### Calculated minimum optical phonon frequency, band gap and formation energy for a set of crystals that contain selenium

We report minimum optical phonon frequency, band gap and formation energy of 17 crystals that contain selenium, all computed with PBE using the unnamed plane-wave code.

```
crystal      structure  min. optical phonon at Γ (cm⁻¹)  band gap (eV)  formation energy (eV/atom)
ZnHg3Se3S          R3m                               19            0.0                      -0.318
Zn2Cd2SeS3        P3m1                               34            0.6                      -0.674
AlCuSiSe4          I-4                               73            1.7                      -0.537
Mg3ZnHg2Se6       P3m1                               18            0.5                      -0.796
ZnHgTeSe          P3m1                               26            0.0                      -0.318
CaMnSe2       I4_1/amd                               61            0.9                      -1.164
VWSe4             Cmmm                              -31            0.0                      -0.309
SrZrAg2Se4        Cmm2                               42            1.0                      -1.009
Zr3TiSe8          Amm2                              -61            0.5                      -1.173
HgPbTeSe          P3m1                               16            0.0                      -0.251
In4Se3S3           R32                               47            0.0                      -0.488
MgZn3Se2S2        P3m1                               44            1.5                      -0.874
CaMgGeSe3          P-6                             -140            0.0                      -0.892
MgSe            P6_3mc                               20            2.5                      -1.255
In4CdAs4Se         R3m                               29            0.0                      -0.308
Ba3SiSe           P3m1                               24            0.4                      -0.787
Mg2TeSe          P-6m2                              101            1.2                      -0.997
```

The formation energy ranges from -1.255 eV/atom for MgSe to -0.251 eV/atom for HgPbTeSe. Where the band gap is larger, the formation energy is usually lower.

One departure: AlCuSiSe4 exceeds Zr3TiSe8 in band gap (1.7 eV against 0.5 eV), while its formation energy of -0.537 eV/atom is higher than the -1.173 eV/atom of Zr3TiSe8. Zn2Cd2SeS3 and CaMgGeSe3 also deviate, since Zn2Cd2SeS3 has the larger band gap (0.6 eV vs. 0.0 eV) but the higher formation energy (-0.674 eV/atom vs. -0.892 eV/atom).

With PBE, calculated band gaps usually come out smaller than measured. Where the phonon table shows a negative frequency, the mode is imaginary and the structure is unstable in this form.